The following table gives the minimum direct gap, mean nearest-neighbour distance and lattice parameter c of 10 crystals of space group P2_1/c. The values are results of vdW-DF-cx calculations carried out in SIESTA 5.4.2. Only the mean atomic mass is not a computed value. It is given by the formula of each crystal.

```
crystal	mean atomic mass (u)	minimum direct gap (eV)	mean nearest-neighbour distance (Å)	c (Å)
TiO2	26.62	2.2	1.92	5.002
Li2ZnO2	22.25	2.3	1.93	5.130
SiGeO4	27.45	2.4	1.80	5.152
TiSiO4	23.32	1.5	1.81	5.183
ZrO2	41.07	3.6	2.09	5.266
HfSiO4	45.10	3.1	1.84	5.303
SnSiO4	35.13	1.6	1.84	5.315
ZnGeN2	41.51	1.6	1.91	5.536
Na2ZnO2	28.67	1.6	2.10	5.761
ZrHfO4	55.62	3.6	2.09	5.825
```

On the whole, the mean atomic mass is higher where the lattice parameter c is larger. Na2ZnO2 and HfSiO4 do not fit the pattern. With 5.761 Å, Na2ZnO2 has a larger lattice parameter c than HfSiO4 with 5.303 Å, yet the mean atomic mass of Na2ZnO2 (28.67 u) is lower than that of HfSiO4 (45.10 u). The largest lattice parameter c belongs to ZrHfO4 (5.825 Å) and the smallest to TiO2 (5.002 Å).